In the table that follows, 14 crystals that contain aluminium are listed together with their effective electron mass and band gap. These values were not measured but calculated, with PBE in CP2K. Relaxation of the crystal structures had been carried out earlier, with PBEsol. The mean atomic mass was derived from the formula of each crystal rather than from the calculations.

| crystal | structure | mean atomic mass (u) | electron mass (mₑ) | band gap (eV) |
|---|---|---|---|---|
| SrAlInO4 | R3m | 41.9 | 0.3 | 1.8 |
| AlIn5As2P4 | Cm | 72.9 | 0.1 | 0.7 |
| NaLiAl2O4 | C2/m | 18.5 | 0.4 | 5.6 |
| Ga3AlN4 | Amm2 | 36.5 | 0.2 | 2.2 |
| HfAl2PbO6 | P4/mmm | 53.6 | 0.5 | 2.2 |
| AlGaB2O6 | R-3 | 21.4 | 0.8 | 5.0 |
| AlInCu2O4 | C2/m | 41.6 | 0.5 | 0.9 |
| Al4GaInAs6 | P3m1 | 61.8 | 0.1 | 0.7 |
| AlGa7As5P3 | Pm | 61.4 | 0.1 | 1.0 |
| Sc2AlGaO6 | P-6m2 | 28.3 | 0.6 | 3.2 |
| ScAl2In3N6 | Cm | 44.0 | 0.2 | 1.2 |
| Y2Sc3AlN6 | Cm | 35.3 | 0.2 | 0.3 |
| Sc4AlGaAs6 | P3m1 | 60.5 | 0.1 | 0.9 |
| La2Y2Sc3AlO12 | P-4 | 40.5 | 0.8 | 3.2 |

The band gap ranged from 0.3 eV for Y2Sc3AlN6 to 5.6 eV for NaLiAl2O4. As a tendency, the effective electron mass increased along with the band gap across the table.

One exception was Ga3AlN4: its band gap was larger than that of AlInCu2O4 (2.2 eV against 0.9 eV), yet its effective electron mass, 0.2 mₑ, was smaller than the 0.5 mₑ of AlInCu2O4. The mean band gap was 3.1 eV for the 7 crystals that contain oxygen and 1.0 eV for the others.